The band gap, electron affinity and ionisation energy of films with (010) faces

Calculations with r2SCAN in VASP 6.6.1 gave the band gap, electron affinity and ionisation energy of 9 films with (010) faces. The table below shows the results. The crystal structures had been relaxed with PBEsol before these calculations.

| crystal | crystal structure | film | band gap (eV) | electron affinity (eV) | ionisation energy (eV) |
|---|---|---|---|---|---|
| ZrHfO4(010) | P2_1/m | 7.1 Å | 4.05 | 2.039 | 6.1 |
| CsPbI3(010) | Pnma | 4.8 Å | 3.51 | 2.724 | 6.2 |
| ZnPbS2(010) | Cm | 3.7 Å | 2.94 | 2.788 | 5.7 |
| LuTaO4(010) | P2/c | 5.4 Å | 5.19 | 2.906 | 8.1 |
| HfTiO4(010) | P2_1/m | 3.8 Å | 4.61 | 3.329 | 7.9 |
| Bi4Te3S3(010) | Cm | 4.2 Å | 1.65 | 3.361 | 5.0 |
| AlGaIn3P5(010) | Imm2 | 4.0 Å | 1.95 | 3.643 | 5.6 |
| NaBiS2(010) | Fdd2 | 8.7 Å | 1.14 | 3.759 | 4.9 |
| MgCd3S4(010) | P2_1/m | 3.8 Å | 1.60 | 4.056 | 5.7 |

Most crystals with a larger band gap also show a higher ionisation energy. The tendency does not hold for AlGaIn3P5(010) and MgCd3S4(010). The band gap of AlGaIn3P5(010) is larger: 1.95 eV against 1.60 eV. But its ionisation energy is lower: 5.6 eV against 5.7 eV. The table holds 3 crystals that contain oxygen. The mean band gap is 4.62 eV for these and 2.13 eV for the rest. The band gap of LuTaO4(010) is 5.19 eV. This is the largest value in the table. The band gap of NaBiS2(010) is the smallest, at 1.14 eV.